Table of elastic constant C33, density and elastic constant C44 for crystals that contain selenium

Listed here are 8 crystals that contain selenium with their elastic constant C33, density and elastic constant C44. The values were calculated with SevenNet-0+D3(BJ), using SevenNet.

```
crystal,structure,C33 (GPa),density (g/cm³),C44 (GPa)
Ga2TeSe,P-6m2,33.72,5.293,7.0
GaTlSeS,P3m1,50.24,6.327,7.2
WMoTe2Se2,P-6m2,79.26,8.659,9.5
HfSe2,CdI2 type,44.11,7.727,11.4
Al4Se3S,P3m1,33.75,3.257,5.2
W4Te3Se5,P3m1,57.14,9.644,8.8
Ga2In2Se3S,P3m1,44.04,5.016,6.9
ZnSe,P6_3mc,109.48,5.268,19.4
```

A higher elastic constant C44 generally goes with a higher elastic constant C33 in this table, with some exceptions. Compared with W4Te3Se5, HfSe2 has the higher elastic constant C44 (11.4 GPa against 8.8 GPa) and yet the lower elastic constant C33 (44.11 GPa against 57.14 GPa). The elastic constant C33 ranges from 33.72 GPa for Ga2TeSe to 109.48 GPa for ZnSe. Averaged over the 3 crystals that contain gallium, the elastic constant C33 is 42.67 GPa. The remaining crystals average 64.75 GPa.